### Fermi velocity and degree of spin polarisation near the Fermi level computed for a set of crystals that contain iron

We ran LDA calculations in CP2K 2026.2 on 7 crystals that contain iron and collected their Fermi velocity and degree of spin polarisation near the Fermi level in the table below. The crystal structures were relaxed beforehand with PBE, not with the method used for these values. Unlike the other columns, the mean atomic mass is simply worked out from the formula.

\begin{tabular}{lrrr}
\hline
crystal & mean atomic mass (u) & mean Fermi velocity (×10⁵ m/s) & degree of spin polarisation (\%) \\
\hline
Fe3Co (Fm-3m) & 57 & 4.8 & 27 \\
Fe3Ge (Cu3Au type) & 60 & 2.8 & 31 \\
FeNi (P4/mmm) & 57 & 4.8 & 52 \\
ZnFeCo2 (P4/mmm) & 60 & 2.7 & 53 \\
FeSi (P6\_3/mmc) & 42 & 2.8 & 54 \\
Fe3Ni (Cu3Au type) & 57 & 2.7 & 71 \\
Fe2CoNi (P4/mmm) & 57 & 2.5 & 72 \\
\hline
\end{tabular}

On the whole, the degree of spin polarisation near the Fermi level goes down as the Fermi velocity goes up. Expect some exceptions. For FeNi and Fe3Ge the rule breaks down. The Fermi velocity is 4.8 ×10⁵ m/s for FeNi and 2.8 ×10⁵ m/s for Fe3Ge, while the degree of spin polarisation near the Fermi level is 52 % for FeNi and 31 % for Fe3Ge, so the degree of spin polarisation near the Fermi level of FeNi is higher. Split the table in two: the 3 crystals that contain nickel average 65 % in degree of spin polarisation near the Fermi level, and the rest average 41 %. The degree of spin polarisation near the Fermi level ranges from 27 % for Fe3Co up to 72 % for Fe2CoNi.